Maximum zone-centre phonon frequency without LO shift and lattice parameter b for a set of crystals of space group Immm that contain nitrogen

Shown below are 7 crystals of space group Immm that contain nitrogen with their maximum zone-centre phonon frequency without LO shift and lattice parameter b. All values were calculated with PET-OMat-S using UPET 0.3.1.

```
crystal   max. phonon at Γ, no LO shift (cm⁻¹)  b (Å)
Y2ScN3                                   513.0   4.80
Ti2NbN3                                  548.8   4.33
ZrW2N3                                   687.8   4.41
Ti3Mo2N5                                 647.5   4.23
V3CN2                                    698.9   4.10
Ti5CN4                                   636.0   4.27
Zr3Ti4N7                                 541.5   4.43
```

- The maximum zone-centre phonon frequency without LO shift ranges from 513.0 cm⁻¹ for Y2ScN3 to 698.9 cm⁻¹ for V3CN2.
- On the whole, the crystals whose lattice parameter b is larger are those whose maximum zone-centre phonon frequency without LO shift is lower.
- The trend does not hold everywhere. Compared with Ti5CN4, ZrW2N3 has a larger lattice parameter b (4.41 Å against 4.27 Å), but its maximum zone-centre phonon frequency without LO shift is higher (687.8 cm⁻¹ against 636.0 cm⁻¹).
- Although their lattice parameter b is almost identical, at 4.41 Å for ZrW2N3 and 4.43 Å for Zr3Ti4N7, the two differ clearly in maximum zone-centre phonon frequency without LO shift, with 687.8 cm⁻¹ and 541.5 cm⁻¹.